**Crystals of two elements: Fermi velocity and density of states near the Fermi level**

For 11 crystals of two elements, the Fermi velocity and density of states near the Fermi level were calculated with PBEsol+D3, using GPAW 26.7.0, and are given below. The geometries used here came from an earlier relaxation with PBEsol.

```
crystal               mean Fermi velocity (×10⁵ m/s)  DOS within 0.2 eV of the Fermi level (states/eV per atom)
SnP (I4mm)                                    13.704                                                       0.25
AlIn (R-3m)                                   13.477                                                       0.45
MgAg (CsCl type)                              12.708                                                       0.28
TlBi (CsCl type)                              11.496                                                       0.56
Al2Cu (antifluorite)                          11.464                                                       0.28
Ga2Au (antifluorite)                          11.260                                                       0.30
Al2Cu (P-3m1)                                  9.381                                                       0.27
AlAg (R-3m)                                    9.118                                                       0.35
Cu3Au (Cu3Au type)                             8.527                                                       0.29
Li3Cd (Fm-3m)                                  7.863                                                       0.44
BaPb (Cmcm)                                    3.824                                                       0.43
```

- Within this table, no clear connection was found between the Fermi velocity of a crystal and its density of states near the Fermi level.
- The Fermi velocity of SnP, 13.704 ×10⁵ m/s, was close to that of AlIn, 13.477 ×10⁵ m/s. Their densities of states near the Fermi level differed clearly, however: 0.25 states/eV per atom against 0.45 states/eV per atom.
- A mean density of states near the Fermi level of 0.28 states/eV per atom was found for the 3 crystals that contain copper, compared with 0.38 states/eV per atom for the remaining ones.